Crystals of two elements: calculated density and maximum zone-centre phonon frequency without LO shift

We calculated the density and maximum zone-centre phonon frequency without LO shift of 8 crystals of two elements with PET-OMAD-S, using UPET, and collect the results in the table below. The mean atomic mass is included for reference and is fixed by the formula, independent of the calculations.

| crystal | structure | density (g/cm³) | max. phonon at Γ, no LO shift (cm⁻¹) | mean atomic mass (u) |
|---|---|---|---|---|
| SrMg2 | P6_3/mmc | 2.48 | 235.98 | 45.4 |
| PbC3 | P-4m2 | 8.62 | 890.60 | 60.8 |
| VRu | CsCl type | 9.64 | 162.25 | 76.0 |
| Ga9Pb | C2 | 7.15 | 185.34 | 83.5 |
| GeSn | R-3m | 5.52 | 244.47 | 95.7 |
| TaN | NiAs type | 15.22 | 662.10 | 97.5 |
| WSi | CsCl type | 12.62 | 300.98 | 106.0 |
| Cu4Au3 | Imm2 | 14.46 | 216.18 | 120.7 |

Among the crystals considered, PbC3 has the highest maximum zone-centre phonon frequency without LO shift (890.60 cm⁻¹), whereas VRu has the lowest maximum zone-centre phonon frequency without LO shift (162.25 cm⁻¹). No systematic correlation between the density and the maximum zone-centre phonon frequency without LO shift is apparent in these data.